## A computational survey of surface energy and mean nearest-neighbour distance in films with (11-20) faces

This table collects PET-MAD-S 1.6 results for the surface energy and mean nearest-neighbour distance of 11 films with (11-20) faces. I performed the calculations with UPET 0.3.1.

| crystal | crystal structure | film | surface energy (J/m²) | mean nearest-neighbour distance (Å) |
|---|---|---|---|---|
| Zr2CN(11-20) | R-3m | 8.2 Å | 3.23 | 2.213 |
| NbW2CN2(11-20) | P-6m2 | 5.8 Å | 3.04 | 2.085 |
| NbCrC2(11-20) | P-6m2 | 7.3 Å | 2.92 | 2.003 |
| TaC(11-20) | WC type | 9.1 Å | 2.78 | 2.148 |
| NbMoN2(11-20) | P3m1 | 7.3 Å | 2.72 | 2.098 |
| SrPdP(11-20) | P6_3/mmc | 8.2 Å | 1.10 | 2.578 |
| AlAg(11-20) | R-3m | 5.8 Å | 1.03 | 2.679 |
| SrHfBiSb(11-20) | R3m | 8.5 Å | 0.76 | 2.943 |
| ZnCdTe2(11-20) | P3m1 | 6.8 Å | 0.28 | 2.650 |
| Cd2AsCl(11-20) | R3m | 6.6 Å | 0.26 | 2.547 |
| Cd2AsBr(11-20) | P3m1 | 9.0 Å | 0.22 | 2.592 |

A higher surface energy mostly goes along with a smaller mean nearest-neighbour distance in this set. Compare AlAg(11-20) and Cd2AsCl(11-20). The surface energy of AlAg(11-20) is higher (1.03 J/m² against 0.26 J/m²), but its mean nearest-neighbour distance is larger (2.679 Å against 2.547 Å), contrary to the tendency. SrHfBiSb(11-20) and Cd2AsBr(11-20) form a further counterexample. Here SrHfBiSb(11-20) has the higher surface energy, 0.76 J/m² compared with 0.22 J/m² for Cd2AsBr(11-20), whereas its mean nearest-neighbour distance, 2.943 Å, is larger than the 2.592 Å found for Cd2AsBr(11-20).